**Calculated band gap and effective electron mass for crystals of three elements**

The table below lists the band gap and effective electron mass of 11 crystals of three elements. All values were calculated with PBEsol+SOC in GPAW. The atomic positions and cell shapes come from an earlier relaxation with r2SCAN.

| crystal | band gap (eV) | electron mass (mₑ) |
|---|---|---|
| HfSi2C3 (P6_3mc) | 0.89 | 0.854 |
| TiSn3S8 (R-3m) | 0.51 | 0.625 |
| CsBaH3 (cubic perovskite) | 1.86 | 0.481 |
| LiAlS2 (I-42d) | 3.41 | 0.428 |
| SrCa2Se3 (P-3m1) | 1.88 | 0.388 |
| Na2TeBr6 (Fm-3m) | 1.66 | 0.363 |
| NaAlS2 (I-42d) | 3.53 | 0.284 |
| TaIrGe (half-Heusler) | 0.76 | 0.254 |
| GaBAs2 (P-4m2) | 0.33 | 0.248 |
| ScGaN2 (P3m1) | 2.11 | 0.209 |
| Ga2AsP (R3m) | 0.89 | 0.082 |

In this table, the effective electron mass and the band gap do not seem to be related in any clear way. It helps to compare groups. Among the 3 crystals that contain sulfur, the band gap averages 2.48 eV, whereas the remaining crystals average 1.30 eV.